GPAW 26.7.0 calculations at the PW91 level provide the density of states near the Fermi level and net spin moment per atom listed here for 7 films that contain cobalt. Structures used here come from an earlier relaxation with PBE.

| crystal | crystal structure | film | DOS within 0.2 eV of the Fermi level (states/eV per atom) | net moment per atom (μB) |
|---|---|---|---|---|
| Co5Pt2(111) | – | 14 Å, Pt at the surface | 1.041 | 1.3 |
| Co3Ir(110) | Cmc2_1 | 4.4 Å | 1.315 | 1.7 |
| Ti3CoO2(10-10) | – | 10 Å, Co at the surface | 0.397 | 0.1 |
| Co2Ni2AuPt(001) | – | 13 Å, Au at the surface | 1.294 | 0.9 |
| FeCo(100) | C2/m | 4.2 Å | 1.490 | 2.4 |
| CoNiPt(001) | – | 13 Å, Pt at the surface | 1.243 | 1.0 |
| Co2Cu(100) | I4/mmm | 5.1 Å | 0.903 | 1.2 |

Of all entries, FeCo(100) has the highest density of states near the Fermi level, at 1.490 states/eV per atom, and Ti3CoO2(10-10) the lowest, at 0.397 states/eV per atom. As a rule, a larger net spin moment per atom goes with a higher density of states near the Fermi level in this table, though not in every case. Against the tendency, Co5Pt2(111) has a larger net spin moment per atom than Co2Ni2AuPt(001) (1.3 μB against 0.9 μB) and still a density of states near the Fermi level that is lower, 1.041 states/eV per atom against 1.294 states/eV per atom.